The lattice parameters a shown here for 10 crystals with the wurtzite structure come from r2SCAN+D3(BJ)-ATM calculations run in the unnamed code. Unlike the other columns, the mean atomic mass is simply worked out from each formula.

```
crystal  a (Å)  mean atomic mass (u)
MgS       4.01                  28.2
ZnO       3.23                  40.7
GaN       3.18                  41.9
ZnS       3.79                  48.7
InN       3.54                  64.4
GaAs      3.98                  72.3
SiSn      4.22                  73.4
MgTe      4.55                  76.0
InAs      4.29                  94.9
HgSe      4.35                 139.8
```

The lattice parameter a ranges from 3.18 Å for GaN up to 4.55 Å for MgTe. The mean atomic mass and the lattice parameter a mostly move together, so a higher mean atomic mass usually means a larger lattice parameter a. InN doesn't follow this tendency: its mean atomic mass is higher than that of MgS (64.4 u against 28.2 u), yet its lattice parameter a is smaller (3.54 Å against 4.01 Å).